## Table of energy above the bulk, mean nearest-neighbour distance and layer spacing for sheets that contain antimony

Here you'll find 18 sheets that contain antimony. For each, the energy above the bulk, mean nearest-neighbour distance and layer spacing were calculated with SevenNet-l3i5+D3(BJ) in SevenNet 0.13.0.

| crystal | form | energy above the bulk (J/m²) | mean nearest-neighbour distance (Å) | layer spacing (Å) |
|---|---|---|---|---|
| Bi5SbTe9 | 2 layers | 0.451 | 3.07 | 10.13 |
| BiSbTe3 | 3 layers | 0.449 | 3.06 | 10.09 |
| Bi2Sb2Te5S | 2 layers | 0.420 | 2.97 | 10.01 |
| BiSb5Te7Se2 | 2 layers | 0.421 | 2.97 | 9.96 |
| Sb4Te4SeS | 2 layers | 0.398 | 2.83 | 9.95 |
| BiSbTe2Se | 2 layers | 0.424 | 3.01 | 9.95 |
| BiSb3Te3Se3 | 2 layers | 0.408 | 2.88 | 9.91 |
| Sb4Te3Se3 | 2 layers | 0.429 | 2.91 | 9.76 |
| BiSb3Te4Se2 | 2 layers | 0.459 | 2.94 | 9.74 |
| BiSb3Te2Se4 | 2 layers | 0.415 | 2.86 | 9.56 |
| Sb2TeSe2 | 3 layers | 0.457 | 2.91 | 9.50 |
| Sb2Te2S | 3 layers | 0.470 | 2.90 | 9.37 |
| BiSbSe3 | 2 layers | 0.410 | 2.87 | 9.35 |
| Sb2Se3 | 3 layers | 0.454 | 2.84 | 9.19 |
| Bi2Sb2Se3S3 | 2 layers | 0.423 | 2.80 | 9.11 |
| Sb2S3 | 3 layers | 0.444 | 2.70 | 8.79 |
| Sb4Se3S3 | 2 layers | 0.488 | 2.60 | 5.86 |
| SbAsP2 | 3 layers | 0.779 | 2.43 | 5.38 |

The mean nearest-neighbour distance ranges from 2.43 Å for SbAsP2 up to 3.07 Å for Bi5SbTe9. The layer spacing and the mean nearest-neighbour distance mostly move together, so a larger layer spacing usually means a larger mean nearest-neighbour distance. Sb4Te4SeS doesn't follow this tendency: its layer spacing is larger than that of Sb2TeSe2 (9.95 Å against 9.50 Å), yet its mean nearest-neighbour distance is smaller (2.83 Å against 2.91 Å).